For 6 crystals that contain chromium, we report the volume per atom, density and maximum atomic spin moment as obtained from calculations with revTPSS, run in VASP. No calculation is needed for the mean atomic mass, which is obtained from the composition given by the formula.

| crystal | volume per atom (Å³) | density (g/cm³) | mean atomic mass (u) | max. spin moment of an atom (μB) |
|---|---|---|---|---|
| CrSb (NiAs type) | 19.6 | 7.4 | 86.88 | 2.8 |
| TaCrN2 (P4/mmm) | 9.9 | 11.0 | 65.24 | 2.5 |
| CrS (NiAs type) | 14.0 | 5.0 | 42.03 | 2.7 |
| TiNbCrN3 (P3m1) | 9.7 | 6.7 | 39.13 | 2.5 |
| Cr2FeO4 (spinel) | 10.5 | 5.1 | 31.98 | 3.4 |
| NaCrO2 (C2/m) | 10.2 | 4.4 | 26.75 | 2.7 |

Across the table, crystals with a larger volume per atom tend to have a larger maximum atomic spin moment as well, although the trend is not strict. Set against Cr2FeO4, CrSb breaks the pattern: with 19.6 Å³ its volume per atom is larger than the 10.5 Å³ of Cr2FeO4, but with 2.8 μB its maximum atomic spin moment is smaller than the 3.4 μB of Cr2FeO4.